Crystals of four elements: mean nearest-neighbour distance, formation energy and density

Each row is one of 8 crystals of four elements. The columns give the mean nearest-neighbour distance, formation energy and density. These are calculated values, obtained with PBEsol+D3(BJ) in the unnamed code.

```
crystal     structure  mean nearest-neighbour distance (Å)  formation energy (eV/atom)  density (g/cm³)
AlB3P2N2         Pmm2                                1.599                       -0.19             2.56
GaB3P2N2         Pmm2                                1.603                       -0.06             3.22
InB3P2N2         Pmm2                                1.634                        0.22             3.81
Mg2SiSnO6          R3                                1.872                       -2.55             4.93
ScAl2Ag3O6       C2/m                                1.964                       -2.11             6.25
AlGaIn2O6          R3                                1.966                       -2.07             6.55
KLaZr2O6        I-42m                                2.178                       -3.31             5.65
AlGaAg2S4         I-4                                2.307                       -0.69             4.53
```

Crystals with a larger mean nearest-neighbour distance mostly have a higher density as well. There are exceptions. AlGaAg2S4 is an exception. Its mean nearest-neighbour distance is larger than that of ScAl2Ag3O6 (2.307 Å against 1.964 Å). Yet its density is lower: 4.53 g/cm³ against 6.25 g/cm³. The largest mean nearest-neighbour distance belongs to AlGaAg2S4 (2.307 Å). The smallest mean nearest-neighbour distance belongs to AlB3P2N2 (1.599 Å).